**Point defects in crystals that contain platinum: outward shift of the neighbours and maximum shift of a host atom**

Here are outward shift of the neighbours and maximum shift of a host atom for 16 point defects in crystals that contain platinum. The calculations used PBE and were carried out in VASP.

| crystal | crystal structure | defect | mean outward shift of neighbours (Å) | max. shift of a host atom (Å) |
|---|---|---|---|---|
| PdPtSi | half-Heusler | Pd-on-Pt antisite, cell of 24 atoms | 0.020 | 0.020 |
| Al3CoPtRh | P4mm | Rh-on-Pt antisite, cell of 24 atoms | −0.012 | 0.029 |
| FeNi6Pt | P4/mmm | Fe vacancy, cell of 31 atoms | −0.022 | 0.034 |
| FePt | P4/mmm | Fe-on-Pt antisite, +1.6% biaxial strain in the (001) plane, cell of 32 atoms | −0.026 | 0.037 |
| PdPt | P4/mmm | Pd vacancy, −0.75% biaxial strain in the (001) plane, cell of 31 atoms | −0.057 | 0.088 |
| NiPtTe2 | P-3m1 | Pt-on-Ni antisite, cell of 36 atoms | 0.070 | 0.095 |
| NaPt2 | cubic Laves | Na vacancy, cell of 23 atoms | −0.030 | 0.098 |
| CoPtO2 | R-3m | Pt-on-Co antisite, cell of 28 atoms | 0.098 | 0.100 |
| Hf2NiPtGe2 | P-4m2 | Pt-on-Hf antisite, cell of 24 atoms | −0.001 | 0.103 |
| ZrPtSi | Pnma | Si vacancy, cell of 23 atoms | −0.054 | 0.135 |
| PdPtGe | Pm | Pt vacancy (site 1 of 3), cell of 26 atoms | 0.002 | 0.178 |
| CaPtO3 | Cmcm | Ca-on-Pt antisite, cell of 30 atoms | 0.177 | 0.202 |
| HfPtSi | Pnma | Si-on-Pt antisite, cell of 24 atoms | −0.015 | 0.227 |
| PtSi | Pnma | Si-on-Pt antisite, cell of 32 atoms | 0.019 | 0.259 |
| CaPt3O4 | Pm-3n | O vacancy, cell of 31 atoms | −0.261 | 0.261 |
| Pt2SnTe6 | P-3m1 | Pt-on-Te antisite (site 2 of 3), cell of 36 atoms | −0.292 | 0.516 |

The maximum shift of a host atom ranges from 0.020 Å for the Pd-on-Pt antisite in PdPtSi to 0.516 Å for the Pt-on-Te antisite in Pt2SnTe6. The maximum shift of a host atom does not follow the outward shift of the neighbours in any clear way here.